The table lists the volume per atom, band gap on the k-point mesh and net spin moment per atom of 7 crystals that contain titanium, calculated with PBE+U in VASP. A gap below 0.1 eV counts as zero.

| crystal | structure | volume per atom (Å³) | gap on the k-point mesh (eV) | net moment per atom (μB) |
|---|---|---|---|---|
| KTiCr2F11 | C2/m | 14.79 | 2.46 | 0.400 |
| NaTi2VF11 | C2/m | 13.41 | 0.58 | 0.200 |
| Cs2Ti4Cr2O13 | C2/m | 13.57 | 0.97 | 0.190 |
| TiNiAgO4 | Imma | 11.91 | 0.00 | 0.145 |
| Ti2NiO5 | Cmcm | 11.61 | 2.39 | 0.000 |
| TiMn4SnO8 | I-4m2 | 12.43 | 0.85 | 0.000 |
| TiFe4SnO8 | I-4m2 | 11.93 | 1.17 | 0.000 |

Sorted by volume per atom, the crystals fall roughly into the same order by net spin moment per atom. A larger volume per atom usually comes with a larger net spin moment per atom. The tendency does not hold for TiMn4SnO8 and TiNiAgO4. The volume per atom of TiMn4SnO8, 12.43 Å³, is larger than that of TiNiAgO4, 11.91 Å³, but its net spin moment per atom, 0.000 μB, is smaller than the 0.145 μB of TiNiAgO4.